Calculated values (PBE+D3(BJ), GPAW 26.7.0) of the mean nearest-neighbour distance and minimum direct gap are tabulated for 16 single layers.

| crystal | mean nearest-neighbour distance (Å) | minimum direct gap (eV) |
|---|---|---|
| Ti2AsPCl2 | 2.455 | 0.718 |
| GaInS2 | 2.448 | 2.121 |
| As2Te3 | 2.731 | 0.865 |
| TiS2 | 2.417 | 1.060 |
| ZrTiS6 | 2.300 | 0.613 |
| TaV2AsS6 | 2.259 | 0.296 |
| TiCdCl6 | 2.397 | 2.059 |
| ScAlO3 | 1.851 | 2.318 |
| ZrAsBr | 2.690 | 1.769 |
| SbAsI6 | 2.900 | 2.150 |
| TiPI | 2.569 | 0.922 |
| TiPbCl6 | 2.420 | 2.009 |
| Si3Ge3As2P4 | 2.323 | 1.806 |
| LiGaCl4 | 2.390 | 3.309 |
| B4PN3 | 1.513 | 3.369 |
| TiS3 | 2.255 | 0.290 |

The minimum direct gap is of no clear help in judging the mean nearest-neighbour distance for these crystals.